The table lists the minimum direct gap and electron affinity of 10 films that contain tin, all calculated with PBE in GPAW 26.7.0. Structures used here come from earlier relaxations with PBEsol.

| crystal | crystal structure | film | minimum direct gap (eV) | electron affinity (eV) |
|---|---|---|---|---|
| SiSn(110) | zinc blende | 12.7 Å, H-capped | 1.02 | 3.5 |
| SnO2(0001) | P3_221 | 10.4 Å | 1.80 | 5.5 |
| GeSnO4(001) | P-42_1m | 6.1 Å | 1.46 | 6.4 |
| SnSiO4(010) | Cmmm | 9.7 Å | 1.31 | 5.6 |
| PtSnS4(110) | Imma | 10.2 Å | 0.61 | 5.2 |
| PbSnS2(110) | P4/mmm | 8.7 Å | 0.23 | 3.4 |
| SiGeSn(100) | Imm2 | 4.1 Å, H-capped | 1.86 | 3.0 |
| SrSnO2(010) | P2_1/m | 8.9 Å | 2.21 | 1.9 |
| SiGeSn2O8(100) | Cmm2 | 9.6 Å | 1.03 | 6.0 |
| BeSnP2(110) | I-42d | 3.8 Å | 1.39 | 4.3 |

At the top of the minimum direct gap range stands SrSnO2(010) with 2.21 eV. At the bottom stands PbSnS2(110) with 0.23 eV. In these data, the minimum direct gap does not follow the electron affinity in any clear way. The mean minimum direct gap is 1.56 eV for the 5 crystals that contain oxygen and 1.02 eV for the remaining ones.